A table of 18 crystals of space group P-43m is given below, with the bulk modulus and volume per atom of each. These quantities were computed with r2SCAN, and VASP was used for the calculations.

| crystal | bulk modulus (GPa) | volume per atom (Å³) |
|---|---|---|
| Ag4Br3Cl | 33.28 | 29.448 |
| MgHg3Te4 | 39.35 | 35.084 |
| Sr4H7F | 41.17 | 16.660 |
| In4SbAs3 | 52.82 | 30.169 |
| Mg4Se3S | 52.92 | 25.233 |
| Cd4SeS3 | 57.88 | 26.285 |
| Sr4H3F5 | 59.72 | 16.350 |
| SiGe4Sn3 | 59.94 | 26.731 |
| Ge7Sn | 65.36 | 24.364 |
| In4AsP3 | 65.46 | 26.395 |
| Si4GeSn3 | 67.52 | 25.654 |
| GaAl3As4 | 75.61 | 22.841 |
| Ge7C | 85.00 | 19.855 |
| Al3InP4 | 85.10 | 21.651 |
| Al4P3N | 109.00 | 17.370 |
| Nb4Co4Si3Ge | 205.63 | 14.748 |
| InB3N4 | 279.65 | 8.070 |
| GaB3N4 | 319.54 | 7.181 |

- It can be seen that volume per atom and bulk modulus mostly run in opposite directions: the crystals with a larger volume per atom usually have a lower bulk modulus.
- An exception to this tendency is formed by In4AsP3 and Sr4H7F. The volume per atom of In4AsP3 is larger (26.395 Å³ against 16.660 Å³), yet its bulk modulus (65.46 GPa) is higher than that of Sr4H7F (41.17 GPa).
- For the 3 crystals that contain nitrogen, the volume per atom averages 10.874 Å³. The remaining crystals average 24.098 Å³.